**Computed density of states near the Fermi level and mean nearest-neighbour distance, crystals of space group Cmmm**

The table below lists the density of states near the Fermi level and mean nearest-neighbour distance of 12 crystals of space group Cmmm, which I calculated with LDA in VASP. The mean atomic mass column comes straight from the formula, not from the calculations.

\begin{tabular}{lrrr}
\hline
crystal & mean atomic mass (u) & DOS within 0.2 eV of the Fermi level (states/eV per atom) & mean nearest-neighbour distance (Å) \\
\hline
AlMoO4 & 31.15 & 0.225 & 1.88 \\
VMnS4 & 39.02 & 0.811 & 2.22 \\
Zr4CN3 & 52.37 & 0.278 & 2.28 \\
Al4Ni3Pt & 59.89 & 0.366 & 2.48 \\
InWO4 & 60.44 & 0.227 & 1.97 \\
NbSi & 60.50 & 0.516 & 2.57 \\
CoGe2 & 68.06 & 0.664 & 2.49 \\
Al2W & 79.27 & 0.576 & 2.64 \\
TiTaMo4 & 102.10 & 0.567 & 2.68 \\
VCoTe4 & 103.38 & 0.999 & 2.52 \\
Ag3Pd & 107.51 & 0.303 & 2.79 \\
In2AgSn & 114.05 & 0.469 & 2.92 \\
\hline
\end{tabular}

On the whole, the mean atomic mass is higher where the mean nearest-neighbour distance is larger. Zr4CN3 and InWO4 go against this. Zr4CN3 has the larger mean nearest-neighbour distance of the two, 2.28 Å compared with 1.97 Å, but its mean atomic mass, 52.37 u, is lower than the 60.44 u of InWO4. The mean nearest-neighbour distance is almost equal for Al4Ni3Pt and VCoTe4, 2.48 Å against 2.52 Å, yet the mean atomic mass differs clearly, 59.89 u against 103.38 u. Of all entries, In2AgSn comes out with the largest mean nearest-neighbour distance (2.92 Å). The smallest mean nearest-neighbour distance is that of AlMoO4, at 1.88 Å.